### Crystals that contain nickel, computed minimum optical phonon frequency and longitudinal speed of sound

Calculated minimum optical phonon frequency and longitudinal speed of sound for 7 crystals that contain nickel follow. Method: PBEsol, program: GPAW.

```
crystal     structure  min. optical phonon at Γ (cm⁻¹)  longitudinal speed of sound (km/s)
TiNiGe   half-Heusler                              248                               6.466
FeNi           P4/mmm                              214                               6.348
ZrNiSn   half-Heusler                              200                               5.509
NiW            P4/mmm                              175                               5.332
HfNiSn   half-Heusler                              174                               4.871
Ni2AgGe       Heusler                              159                               4.424
InNiBi   half-Heusler                              119                               3.536
```

At the top of the longitudinal speed of sound range is TiNiGe with 6.466 km/s. At the bottom is InNiBi with 3.536 km/s. Ordering by longitudinal speed of sound and ordering by minimum optical phonon frequency give the same sequence, without exception.